The table lists density, lattice parameter c, formation energy and band gap for 10 crystals of space group R3 that contain hydrogen, calculated with PBEsol in GPAW 26.7.0.

| crystal | density (g/cm³) | c (Å) | formation energy (eV/atom) | band gap (eV) |
|---|---|---|---|---|
| CsKGeH6O6 | 3.561 | 11.75 | -1.39 | 3.825 |
| CsKSnH6O6 | 3.834 | 11.95 | -1.40 | 3.518 |
| CsKPbH6O6 | 4.537 | 12.24 | -1.23 | 2.125 |
| SrCa2Ga3Ge3H3 | 4.672 | 14.26 | -0.48 | 0.350 |
| Sr2CaGa3Si3H3 | 3.976 | 14.39 | -0.43 | 0.228 |
| SrAl3Ge3Pb2H3 | 5.939 | 14.56 | -0.07 | 0.000 |
| Sr3Ga3Si2GeH3 | 4.535 | 14.59 | -0.47 | 0.320 |
| Sr3Ga3SiGe2H3 | 4.830 | 14.61 | -0.50 | 0.361 |
| Sr2Al3Ge3PbH3 | 5.006 | 14.66 | -0.30 | 0.278 |
| Sr2CaGa3Sn3H3 | 5.215 | 14.92 | -0.48 | 0.362 |

In most cases a crystal with a higher density also has a larger lattice parameter c. CsKPbH6O6 is an exception: its density is higher than that of Sr2CaGa3Si3H3 (4.537 g/cm³ against 3.976 g/cm³), yet its lattice parameter c is smaller (12.24 Å against 14.39 Å). Along CsKGeH6O6 11.75 Å, CsKSnH6O6 11.95 Å, CsKPbH6O6 12.24 Å, where one element descends its group, the lattice parameter c rises steadily.